Table of Poisson's ratio, formation energy and transverse speed of sound for crystals that contain boron

This table covers 8 crystals that contain boron. For each one it gives the Poisson's ratio, formation energy and transverse speed of sound. We calculated these with PET-OMat-S, using UPET.

```
crystal             Poisson's ratio  formation energy (eV/atom)  transverse speed of sound (km/s)
Ni2BC (Amm2)                 0.3732                       0.178                               2.9
Mn4BC (P4/mcc)               0.3201                      -0.176                               3.6
NiB (Cmcm)                   0.3202                      -0.217                               3.8
GaBP2 (I2_12_12_1)           0.2051                      -0.253                               4.6
Al3GaB2AsP5 (Cm)             0.2426                      -0.313                               4.3
CrFe4SiB2 (I4/mcm)           0.2551                      -0.326                               4.1
VCr3B3C (Amm2)               0.2225                      -0.440                               5.7
Al4GaBN6 (P3m1)              0.3384                      -1.093                               4.4
```

Ni2BC has the highest formation energy in the table, at 0.178 eV/atom. Al4GaBN6 has the lowest formation energy, at -1.093 eV/atom. There is a trend in the table. Crystals with a higher formation energy tend to have a lower transverse speed of sound. GaBP2 does not fit the trend when compared with CrFe4SiB2. It has the higher formation energy of the two (-0.253 eV/atom and -0.326 eV/atom). However, its transverse speed of sound is higher (4.6 km/s and 4.1 km/s).